What follows is a table of lattice parameter a and band gap for 13 crystals of space group Pm that contain antimony, computed with the unnamed plane-wave code at the PBE+D3(BJ) level. Unlike the other columns, the mean atomic mass is not calculated in these runs. It is derived from the formula alone.

| crystal | a (Å) | mean atomic mass (u) | band gap (eV) |
|---|---|---|---|
| SbAs3Te3Se3 | 6.941 | 96.62 | 0.0 |
| Sc3SbTe3Se3 | 6.958 | 87.63 | 0.7 |
| Al3B5Sb8 | 6.818 | 69.32 | 0.0 |
| SbAs7 | 6.676 | 80.78 | 0.0 |
| ScBiSb2Te6 | 7.398 | 126.31 | 0.5 |
| Bi3SbTe6 | 7.552 | 151.43 | 0.2 |
| Bi2Sb2Te5S | 7.392 | 133.15 | 0.3 |
| Sb4Te2Se3S | 7.082 | 101.12 | 0.3 |
| BiSb3Te3Se3 | 7.226 | 119.40 | 0.2 |
| Sb2Br3Cl3 | 6.590 | 73.70 | 2.9 |
| Bi3SbTe3Se3 | 7.348 | 136.84 | 0.3 |
| In3SbTe3Se3 | 7.119 | 108.59 | 0.0 |
| InBi2SbTe4S2 | 7.290 | 122.91 | 0.4 |

Of all entries, Bi3SbTe6 has the largest lattice parameter a, at 7.552 Å, while Sb2Br3Cl3 has the smallest lattice parameter a, at 6.590 Å. Looking at the mean atomic mass and the lattice parameter a side by side, the two tend to increase together: a higher mean atomic mass mostly comes with a larger lattice parameter a. One departure from this trend is Bi3SbTe3Se3: its mean atomic mass of 136.84 u is higher than that of ScBiSb2Te6 (126.31 u), yet its lattice parameter a, 7.348 Å, is smaller than the 7.398 Å of ScBiSb2Te6. The 10 crystals that contain tellurium have a mean lattice parameter a of 7.231 Å, compared with 6.695 Å for the rest.